This table lists the density of states near the Fermi level, density and volume per atom of 14 crystals that contain copper, calculated with HSE06 in the unnamed plane-wave code. The column of mean atomic mass is computed from composition, not from the calculations.

| crystal | DOS within 0.2 eV of the Fermi level (states/eV per atom) | density (g/cm³) | volume per atom (Å³) | mean atomic mass (u) |
|---|---|---|---|---|
| Zn2AlCu5 (I4/mmm) | 0.2 | 7.7 | 12.7 | 59 |
| Cu3Pd (P6_3/mmc) | 0.2 | 9.6 | 12.8 | 74 |
| HfInCu2 (Heusler) | 0.3 | 10.7 | 16.3 | 105 |
| Cu2Pd (I4/mmm) | 0.2 | 9.9 | 13.0 | 78 |
| Al2CuRh3 (P4/mmm) | 0.3 | 9.1 | 13.0 | 71 |
| CuAg2 (I4/mmm) | 0.2 | 9.7 | 15.9 | 93 |
| NiCu2 (Cmcm) | 0.2 | 9.0 | 11.4 | 62 |
| Cu3Pd (I4/mmm) | 0.2 | 9.6 | 12.8 | 74 |
| ZrCuN2 (P3m1) | 0.7 | 6.3 | 12.0 | 46 |
| Cu7Pd (Fm-3m) | 0.2 | 9.2 | 12.4 | 69 |
| Al2Ni5Cu (I4/mmm) | 0.5 | 7.7 | 11.1 | 51 |
| CuPt (P4/mmm) | 0.4 | 15.8 | 13.6 | 129 |
| Ti2CuRu (P4/mmm) | 0.7 | 7.6 | 14.3 | 65 |
| CuAgSn (R-3m) | 0.2 | 8.2 | 19.6 | 97 |

A larger volume per atom goes, for most of the crystals, with a higher mean atomic mass. One case that departs from this is Ti2CuRu, whose volume per atom of 14.3 Å³ exceeds the 12.8 Å³ of Cu3Pd (P6_3/mmc), while its mean atomic mass of 65 u is lower than the 74 u of Cu3Pd (P6_3/mmc). The volume per atom ranges from 11.1 Å³ for Al2Ni5Cu to 19.6 Å³ for CuAgSn.